### Crystals that contain hafnium: band gap and volume per atom

Calculations with PBEsol in ABINIT 10.8.3 give the band gap and volume per atom of the 13 crystals that contain hafnium listed in the table below.

```
crystal,structure,band gap (eV),volume per atom (Å³)
SrCaHfGeO6,F-43m,4.6,11.97
RbHf2AlO6,P4/mmm,2.4,14.13
HfSnPb2O6,I4mm,2.4,13.87
HfTiO4,Cmmm,2.2,11.31
Sr2HfTiO6,P4/mmm,1.9,12.78
RbHf2GaO6,P4/mmm,1.7,14.33
RbHf2InO6,P4/mmm,1.5,14.84
KSrHfBiO6,F-43m,1.5,14.08
ZrHfS4,P-4m2,0.7,19.86
HfTaNb2C4,P4/mmm,0.0,11.27
Hf3TaN4,P4/mmm,0.0,11.13
HfB12,Fm-3m,0.0,7.64
HfSi2,P6_422,0.0,15.81
```

Of all the crystals in the table, ZrHfS4 has the largest volume per atom, 19.86 Å³, and HfB12 the smallest, 7.64 Å³. For the crystals at hand, the volume per atom does not follow the band gap in any recognisable way. A word of caution is in order: the calculations do not establish that each of these crystals can be made, and some of them exist only on paper.